**Computed formation energy and volume per atom for a set of crystals of space group Pa-3**

The table lists the formation energy and volume per atom of 6 crystals of space group Pa-3, calculated with rev-vdW-DF2 in Quantum ESPRESSO 7.5.

```
crystal  formation energy (eV/atom)  volume per atom (Å³)
PdSe2                        -0.268                  20.2
WS2                          -0.327                  17.1
GaSb                         -0.050                  26.8
RuS2                         -0.748                  14.9
NbTe2                        -0.046                  27.0
ReTe2                         0.284                  23.5
```

Among the listed crystals, the volume per atom of NbTe2 is largest and that of RuS2 is smallest, with 27.0 Å³ and 14.9 Å³ respectively. For most crystals in the table, a larger volume per atom is accompanied by a higher formation energy. One deviation is found for GaSb and ReTe2. The volume per atom is 26.8 Å³ for GaSb and 23.5 Å³ for ReTe2, while the formation energy is -0.050 eV/atom and 0.284 eV/atom, so the formation energy of GaSb is lower despite its larger volume per atom.